Band gap, lattice parameter a and density of crystals with the rutile structure

We calculated the band gap, lattice parameter a and density for 9 crystals with the rutile structure, using rev-vdW-DF2 in VASP, and collected the results in the table that follows.

```
crystal  band gap (eV)  a (Å)  density (g/cm³)
MgSi2              0.0  5.187              1.8
TeCl2              0.7  7.802              2.9
TeBr2              0.6  7.933              3.9
SiO2               5.3  4.205              4.2
TeI2               0.5  8.321              4.5
CrBr2              0.0  6.354              4.6
CuO2               0.0  4.394              5.5
SnO2               0.8  4.795              6.7
IrO2               0.0  4.512             11.5
```

Knowing the band gap of a crystal here doesn't tell you much about its density, since the two aren't related in any obvious way. The series TeCl2 0.7 eV, TeBr2 0.6 eV, TeI2 0.5 eV swaps a single element for the next one down its group, and the band gap goes down each time.